# Crystals that contain titanium compared by formation energy and band gap

Take 10 crystals that contain titanium. Their formation energy and band gap were worked out with PBE in CP2K, and that is what the table shows.

| crystal | structure | formation energy (eV/atom) | band gap (eV) |
|---|---|---|---|
| Mg2TiSnO6 | R3 | -2.39 | 2.9 |
| Ti2N2O | Cmc2_1 | -1.84 | 2.0 |
| BaSrTi2O6 | Pmm2 | -3.11 | 1.8 |
| Ti2Sn3O10 | P-42_1m | -2.03 | 1.4 |
| Ti2SnPbO6 | P4mm | -2.29 | 1.1 |
| HfTiTa2N4 | Pmm2 | -1.46 | 0.0 |
| La3Ti3Al2C2 | P4mm | -0.14 | 0.0 |
| HfTiSi2 | Pmn2_1 | -0.83 | 0.0 |
| TiW2SnS8 | C2/m | -0.69 | 0.0 |
| HfTi2PbS6 | P4/mmm | -0.78 | 0.0 |

On the whole, the higher the formation energy, the smaller the band gap, as a rule rather than without fail. An exception is Ti2N2O: its formation energy is higher than that of Ti2SnPbO6 (-1.84 eV/atom against -2.29 eV/atom), yet its band gap is larger (2.0 eV against 1.1 eV).